We ran r2SCAN calculations in the unnamed plane-wave code for 13 films with (110) faces that contain silver. The table gives the resulting work function and mean nearest-neighbour distance for each of them.

```json
[
  {"crystal": "Zr4AgAu(110)", "crystal structure": "P4/mmm", "film": "6.9 Å", "work function (eV)": 3.74, "mean nearest-neighbour distance (Å)": 2.92},
  {"crystal": "Ag8Au(110)", "crystal structure": "I4/mmm", "film": "12.2 Å", "work function (eV)": 4.23, "mean nearest-neighbour distance (Å)": 2.88},
  {"crystal": "ZrAg5(110)", "crystal structure": "P4/mmm", "film": "8.3 Å", "work function (eV)": 3.95, "mean nearest-neighbour distance (Å)": 2.87},
  {"crystal": "MgTiTlAg(110)", "crystal structure": "F-43m", "film": "12.0 Å", "work function (eV)": 4.20, "mean nearest-neighbour distance (Å)": 2.84},
  {"crystal": "LiAg(110)", "crystal structure": "CsCl type", "film": "4.4 Å", "work function (eV)": 3.33, "mean nearest-neighbour distance (Å)": 2.77},
  {"crystal": "Ti4Al5Ag(110)", "crystal structure": "P4/mmm", "film": "8.0 Å", "work function (eV)": 4.21, "mean nearest-neighbour distance (Å)": 2.76},
  {"crystal": "Sc5NiAg4(110)", "crystal structure": "P4/mmm", "film": "9.3 Å", "work function (eV)": 3.50, "mean nearest-neighbour distance (Å)": 2.76},
  {"crystal": "Al3Ag(110)", "crystal structure": "P2/c", "film": "14.3 Å", "work function (eV)": 4.26, "mean nearest-neighbour distance (Å)": 2.75},
  {"crystal": "ZnCuAgPt(110)", "crystal structure": "–", "film": "9 Å, Ag at the surface", "work function (eV)": 4.85, "mean nearest-neighbour distance (Å)": 2.60},
  {"crystal": "Zn2CdCu2AgPt2(110)", "crystal structure": "–", "film": "9 Å, Cd at the surface", "work function (eV)": 4.60, "mean nearest-neighbour distance (Å)": 2.59},
  {"crystal": "Zn2Cu2AgPdPt2(110)", "crystal structure": "–", "film": "9 Å, Pd at the surface", "work function (eV)": 4.90, "mean nearest-neighbour distance (Å)": 2.59},
  {"crystal": "AlCoAg(110)", "crystal structure": "I4mm", "film": "8.2 Å", "work function (eV)": 4.68, "mean nearest-neighbour distance (Å)": 2.45},
  {"crystal": "Fe3Co5Ag2(110)", "crystal structure": "–", "film": "10 Å, Ag at the surface", "work function (eV)": 4.64, "mean nearest-neighbour distance (Å)": 2.43}
]
```

Among these crystals, Zn2Cu2AgPdPt2(110) has the largest work function, at 4.90 eV, while LiAg(110) has the smallest work function, at 3.33 eV. On the whole, the work function and the mean nearest-neighbour distance run against each other: where the work function is larger, the mean nearest-neighbour distance tends to be smaller. Compare Ag8Au(110) with Sc5NiAg4(110): the work function is larger for Ag8Au(110) (4.23 eV against 3.50 eV), while the mean nearest-neighbour distance is larger (2.88 Å against 2.76 Å). The 3 crystals that contain platinum have a mean work function of 4.78 eV, compared with 4.07 eV for the rest.